## Volume per atom, effective electron mass and band gap of crystals of space group Cm, calculated values

I computed the volume per atom, effective electron mass and band gap for 13 crystals of space group Cm with vdW-DF-cx, using SIESTA, and collect the results in the following table. The mean atomic mass is not a result of my calculations. It follows directly from the formula.

```
crystal        volume per atom (Å³)  mean atomic mass (u)  electron mass (mₑ)  band gap (eV)
Sc2SiGeO7                      12.0                  27.5               2.432            4.5
MnCdS2                         23.2                  57.9               1.807            0.6
CaSn3O4                        16.8                  57.5               0.695            1.1
Sc2GeSnO7                      13.4                  35.7               0.502            3.1
Sc2AlGaO6                      11.1                  28.3               0.465            3.8
Sc4AlInN6                      11.1                  33.8               0.403            0.8
GaAlP2                         20.9                  39.7               0.303            1.6
Cs2Y2Hg2Se3S3                  29.3                  98.2               0.265            1.7
GaAlN2                         11.1                  31.2               0.236            2.9
Al8Sb3As5                      25.7                  59.7               0.110            0.8
AlGa2As2P                      22.6                  57.9               0.078            1.2
Cd3TeSeS                       29.4                  96.0               0.069            0.5
AlGa2SbAs2                     25.5                  73.0               0.036            0.4
```

In most cases, the crystal with the larger band gap has the lower mean atomic mass. One counterexample is Cs2Y2Hg2Se3S3 compared with MnCdS2. Its band gap is larger (1.7 eV versus 0.6 eV), while its mean atomic mass is higher (98.2 u versus 57.9 u). The 4 crystals that contain oxygen have a mean band gap of 3.1 eV. For the others the mean is 1.2 eV. These results say nothing about whether each crystal can be made. A few exist only on paper.